# Calculated maximum gap near the Fermi level and maximum atomic spin moment for point defects in crystals that contain hafnium

The table lists maximum gap near the Fermi level and maximum atomic spin moment for 9 point defects in crystals that contain hafnium, all calculated with RPBE in SIESTA 5.4.2. Geometries: taken from a prior relaxation with PBE.

| crystal | crystal structure | defect | max. gap near the Fermi level (eV) | max. spin moment of an atom (μB) |
|---|---|---|---|---|
| ZrHfO4 | P-4m2 | Cu-doped, cell of 24 atoms | 3.287 | 0.912 |
| SrHfO3 | I4/mcm | Bi-doped, cell of 40 atoms | 2.872 | 0.588 |
| ZrHfSi2O8 | I-4m2 | Bi-doped, cell of 36 atoms | 2.657 | 0.290 |
| HfSiGe2O8 | P2 | Ge vacancy (site 2 of 2), cell of 23 atoms | 2.485 | 0.695 |
| HfSi2SnO8 | I-4m2 | Si vacancy (site 1 of 2), cell of 35 atoms | 1.769 | 0.862 |
| HfTi2GeO8 | P2/m | O vacancy (next to 1 Hf and 2 Ti), cell of 23 atoms | 1.763 | 0.386 |
| Ba2ZrHfO6 | P4/mmm | P-doped, cell of 30 atoms | 1.723 | 0.668 |
| HfSiC2 | R3m | Si vacancy, cell of 27 atoms | 0.557 | 0.343 |
| HfZnFe2O6 | R3 | N-doped, cell of 40 atoms | 0.491 | 3.866 |

N-doped HfZnFe2O6 has the largest maximum atomic spin moment, at 3.866 μB. Bi-doped ZrHfSi2O8 has the smallest, at 0.290 μB. Plotted against the maximum atomic spin moment, the maximum gap near the Fermi level would show no clear pattern for these entries.